For 16 crystals that contain nitrogen, I calculated the formation energy and volume per atom with PET-OMAD-S in UPET, and the results are in the table below.

```
crystal       structure  formation energy (eV/atom)  volume per atom (Å³)
YSc2N3             Immm                      -1.974                  12.2
Ba2NaCa4LiN2       Amm2                      -0.427                  32.4
InBN2              P3m1                       0.050                  10.5
ScGaBN3            P3m1                      -0.759                  10.5
ZrHf2CN2           C2/m                      -1.697                  11.8
Ga2In3N5             Cm                      -0.213                  13.7
CdSiN2              R3m                      -0.241                  12.1
Ta2CN            Cmc2_1                      -0.861                  10.9
Hf3Si3N8             R3                      -1.280                  11.6
Hf2Nb5N7           C2/m                      -1.411                  10.8
V2N                R-3m                      -1.021                  10.3
ZrHfSiN3           I4mm                      -1.239                  10.6
ZrHfTiN3          P-3m1                      -1.935                  10.8
Ti2N             rutile                      -1.495                  12.0
ScAl2N3              Cm                      -1.513                  11.6
Al6AsN5            P31m                      -1.159                  12.0
```

Between the volume per atom and the formation energy there is no clear connection in these results. Keep in mind that some of these crystals exist only on paper, and the calculations say nothing about whether each one can be made.